Computed mean nearest-neighbour distance, electron affinity, surface energy and band gap for films that contain magnesium

For 8 films that contain magnesium, the table gives the mean nearest-neighbour distance, electron affinity, surface energy and band gap obtained from PBEsol calculations in VASP 6.6.1.

```
crystal             crystal structure    film  mean nearest-neighbour distance (Å)  electron affinity (eV)  surface energy (J/m²)  band gap (eV)
Mg3Zn2CdTe6(10-10)               P31m  13.4 Å                                2.668                    3.65                   0.30            1.9
Mg2Zn3Te5(100)                   Imm2   6.6 Å                                2.628                    3.66                   0.36            1.7
Mg2SeS(110)                    P4/mmm  13.3 Å                                2.600                    3.19                   0.41            2.2
Mg2PCl(11-20)                   P-6m2   4.5 Å                                2.516                    3.36                   0.32            1.9
MgGeAs2(010)                   Pna2_1  12.6 Å                                2.448                    4.16                   0.54            1.0
MgSiP2(110)                     I-42d   8.1 Å                                2.280                    4.34                   0.88            1.1
MgZnO2(010)                      C2/m   7.5 Å                                2.037                    3.97                   1.95            0.8
CaMgO4(001)                    P2_1/c   5.2 Å                                1.722                    1.54                   0.70            3.1
```

Where the band gap is larger, the electron affinity is usually smaller. An exception is MgSiP2(110) against MgZnO2(010): MgSiP2(110) has the larger band gap of the two (1.1 eV against 0.8 eV), yet its electron affinity of 4.34 eV is larger than that of MgZnO2(010) (3.97 eV). At 3.1 eV, the band gap of CaMgO4(001) is the largest in the set. That of MgZnO2(010), 0.8 eV, is the smallest.